### Calculated density, volume per atom and minimum direct gap of crystals that contain zirconium

For 6 crystals that contain zirconium, density, volume per atom and minimum direct gap were calculated with PBE+U, using the unnamed plane-wave code.

\begin{tabular}{lrrrr}
\hline
crystal & structure & density (g/cm³) & volume per atom (Å³) & minimum direct gap (eV) \\
\hline
ZrTiPb2O6 & I4/m & 7.999 & 13.482 & 2.4 \\
Mg2ZrTiO6 & I4/m & 4.027 & 11.699 & 2.5 \\
Ca2ZrTiO6 & I4/m & 4.201 & 12.461 & 3.2 \\
Li2ZrWO6 & P4/m & 5.367 & 11.911 & 2.3 \\
NaLaZrTiO6 & P2/m & 5.105 & 12.913 & 2.8 \\
Sr2ZrHfO6 & P4/mmm & 6.233 & 14.411 & 3.7 \\
\hline
\end{tabular}

Volume per atom ranges from 11.699 Å³ for Mg2ZrTiO6 to 14.411 Å³ for Sr2ZrHfO6. A larger volume per atom is mostly found in crystals whose density is higher. The trend fails for ZrTiPb2O6 against Sr2ZrHfO6. Density: 7.999 g/cm³ and 6.233 g/cm³. Volume per atom: 13.482 Å³ and 14.411 Å³. So ZrTiPb2O6 has the higher density, yet its volume per atom is smaller. Mean atomic mass divided by volume per atom gives the density. In units of u and Å³, a factor of 1.6605 yields g/cm³.